# Computed maximum atomic spin moments, crystals that contain molybdenum

Calculations with WC in GPAW 26.7.0 gave the maximum atomic spin moments shown below for 8 crystals that contain molybdenum. Before these calculations, all structures had been relaxed with r2SCAN. Mean atomic mass is derived from the formula, not from the calculations.

| crystal | structure | mean atomic mass (u) | max. spin moment of an atom (μB) |
|---|---|---|---|
| Ta2VMoO6 | R3 | 60.5 | 1.9 |
| Ag2Mo | Immm | 103.9 | 0.5 |
| CsVMo2O8 | P-3m1 | 42.0 | 1.5 |
| CsFeMo2O8 | P-3m1 | 42.4 | 4.0 |
| TiCo4Mo | R-3m | 63.3 | 0.7 |
| TaIr2MoSi2 | Pmn2_1 | 119.6 | 0.4 |
| MoBiF6 | R-3 | 52.4 | 2.4 |
| Ba2WMoO6 | Fm-3m | 65.0 | 1.1 |

Most crystals with a larger maximum atomic spin moment show a lower mean atomic mass. Compare MoBiF6 and CsVMo2O8. The maximum atomic spin moment is 2.4 μB for MoBiF6 and 1.5 μB for CsVMo2O8, and the mean atomic mass is 52.4 u for MoBiF6 and 42.0 u for CsVMo2O8. The crystal with the larger maximum atomic spin moment thus has the higher mean atomic mass, against the tendency. The 4 crystals that contain oxygen have a mean maximum atomic spin moment of 2.1 μB. The others average 1.0 μB.